Mean nearest-neighbour distances of crystals of space group Cm

The mean nearest-neighbour distances shown here for 13 crystals of space group Cm are calculated values. SevenNet 0.13.0 was used, with SevenNet-0 as the method. The mean atomic mass column is obtained from the formula alone, not from the calculations.

```
crystal,mean nearest-neighbour distance (Å),mean atomic mass (u)
Co2CuRu,2.51,70.6
In4Ni3Cu2Ag2Pd5,2.72,94.4
Fe2Co3Ni,2.39,57.9
YAlGaN3,1.97,37.9
AlGa3O6,1.85,33.2
Al3GaAs3P,2.43,50.8
ScGa3O6,1.93,35.0
MgZn5O6,2.00,37.3
Li2SnTe3,2.69,85.9
Sc2AlGaO6,1.91,28.3
Ta2NbN3,2.22,82.8
Ga3InO6,1.91,42.0
MgZnHgTe3,2.76,112.2
```

For MgZnHgTe3, a mean nearest-neighbour distance of 2.76 Å is calculated, which is the largest in the table. The smallest mean nearest-neighbour distance is that of AlGa3O6, 1.85 Å. A tendency can be seen for the mean atomic mass to be higher in crystals whose mean nearest-neighbour distance is larger. Al3GaAs3P and Ta2NbN3 go against this. Although the mean nearest-neighbour distance of Al3GaAs3P (2.43 Å) is larger than that of Ta2NbN3 (2.22 Å), a lower mean atomic mass is obtained for Al3GaAs3P: 50.8 u against 82.8 u.